Cobalt-doped crystals: substitution energy, maximum gap near the Fermi level, maximum atomic spin moment and change in volume per atom

For 10 cobalt-doped crystals I computed the substitution energy, maximum gap near the Fermi level, maximum atomic spin moment and change in volume per atom using r2SCAN+rVV10 as implemented in the unnamed code. The values are collected below.

```
crystal  crystal structure                      defect  substitution energy (eV)  max. gap near the Fermi level (eV)  max. spin moment of an atom (μB)  change in volume (%)
NiO2             CdI2 type  Co-doped, cell of 54 atoms                    -0.396                                 0.8                               0.8                   0.0
YCuO2                 R-3m  Co-doped, cell of 28 atoms                     0.263                                 2.3                               1.8                   0.1
ZnS                 P6_3mc  Co-doped, cell of 32 atoms                     1.099                                 1.7                               2.4                  -0.3
ZnO               wurtzite  Co-doped, cell of 48 atoms                     1.191                                 0.9                               2.5                   0.0
CdGeP2               I-42d  Co-doped, cell of 32 atoms                     1.200                                 0.3                               1.0                  -1.6
ZnAl2O4             spinel  Co-doped, cell of 28 atoms                     1.258                                 2.4                               2.5                   0.1
Si                    Cmcm  Co-doped, cell of 60 atoms                     2.232                                 0.3                               1.0                  -0.5
GeO2                rutile  Co-doped, cell of 24 atoms                     2.526                                 0.5                               0.8                  -0.9
GaInO3            P6_3/mmc  Co-doped, cell of 40 atoms                     3.072                                 0.7                               3.0                   0.1
SrTiO3              I4/mcm  Co-doped, cell of 40 atoms                     8.194                                 1.1                               3.3                  -0.4
```

As a rule, a larger change in volume per atom goes with a larger maximum gap near the Fermi level in this table. Compare Co-doped GaInO3 with Co-doped ZnS: the first has the larger change in volume per atom (0.1 % against -0.3 %) and still the smaller maximum gap near the Fermi level (0.7 eV against 1.7 eV). The 3 crystals that contain zinc have a mean maximum gap near the Fermi level of 1.7 eV, the others one of 0.9 eV. The defect energies are for neutral defects, with atoms exchanged with the pure elements.